# Crystals that contain germanium: calculated density, degree of spin polarisation near the Fermi level and maximum atomic spin moment

We report the density, degree of spin polarisation near the Fermi level and maximum atomic spin moment of 6 crystals that contain germanium. All values were obtained from PBE calculations performed with Quantum ESPRESSO.

| crystal | density (g/cm³) | degree of spin polarisation (%) | max. spin moment of an atom (μB) |
|---|---|---|---|
| Sc2V2SiGe (P4mm) | 4.79 | 6 | 0.18 |
| MnAlGe (P4/nmm) | 5.72 | 7 | 2.03 |
| Ru2Ge3 (I4/mmm) | 9.38 | 13 | 0.47 |
| CoGe (CsCl type) | 8.70 | 33 | 0.88 |
| Co4GeBi (P-6m2) | 10.64 | 41 | 1.12 |
| Co2PdRuGe2 (P-6m2) | 9.63 | 50 | 1.26 |

In general, the density is higher where the degree of spin polarisation near the Fermi level is higher, although the relation is not strict. A counterexample is given by CoGe and Ru2Ge3. With a degree of spin polarisation near the Fermi level of 33 %, CoGe exceeds Ru2Ge3 (13 %) in this respect, but its density, 8.70 g/cm³, is lower than the 9.38 g/cm³ found for Ru2Ge3. Separating the 3 crystals that contain cobalt from the rest gives mean density values of 9.66 g/cm³ and 6.63 g/cm³, respectively.